The table holds calculated maximum zone-centre phonon frequency without LO shift, elastic constant C44 and elastic constant C13. It covers 17 crystals that contain germanium. The calculations used PBEsol in the unnamed plane-wave code. Unlike the other columns, the mean atomic mass follows from the formula.

| crystal | structure | max. phonon at Γ, no LO shift (cm⁻¹) | C44 (GPa) | mean atomic mass (u) | C13 (GPa) |
|---|---|---|---|---|---|
| Ta2NbGe3 | P-3m1 | 255.25 | 129.72 | 112.1 | 142 |
| GaRu3Ge2 | P6/mmm | 289.66 | 81.75 | 86.4 | 119 |
| Ti2GeSnO6 | P4/mmm | 765.79 | 76.56 | 38.3 | 125 |
| Fe2Co3Ge | P-3m1 | 267.08 | 75.95 | 60.2 | 123 |
| GePbC2 | P3m1 | 726.97 | 72.56 | 76.0 | 53 |
| CaCoNiGe2 | I-4m2 | 279.64 | 62.75 | 60.6 | 79 |
| MnInGe | P4/nmm | 244.85 | 52.46 | 80.8 | 50 |
| BaMgAgGe2 | I-4m2 | 249.89 | 50.04 | 83.0 | 38 |
| Al2GeC | P6_3/mmc | 604.90 | 39.23 | 34.7 | 18 |
| Ga2GeTe | I-42d | 286.83 | 38.10 | 84.9 | 37 |
| Ge7Sn | P3m1 | 274.72 | 33.85 | 78.4 | 28 |
| Ge11Sn3 | R3m | 273.01 | 33.34 | 82.5 | 29 |
| Si3Ge4Pb | R3m | 378.35 | 29.24 | 72.7 | 38 |
| In2GeTe | I-42d | 238.24 | 25.07 | 107.5 | 33 |
| SrMgGe | P-6m2 | 289.04 | 20.13 | 61.5 | 20 |
| MgGeBi2 | I-42d | 227.91 | 15.58 | 128.7 | 31 |
| PdSiGe | I-4m2 | 227.78 | 5.45 | 69.0 | 90 |

The elastic constant C44 and the elastic constant C13 tend to rise together. A higher elastic constant C44 usually comes with a higher elastic constant C13. An exception: Al2GeC has a higher elastic constant C44 than PdSiGe (39.23 GPa against 5.45 GPa). Its elastic constant C13 is lower all the same (18 GPa against 90 GPa).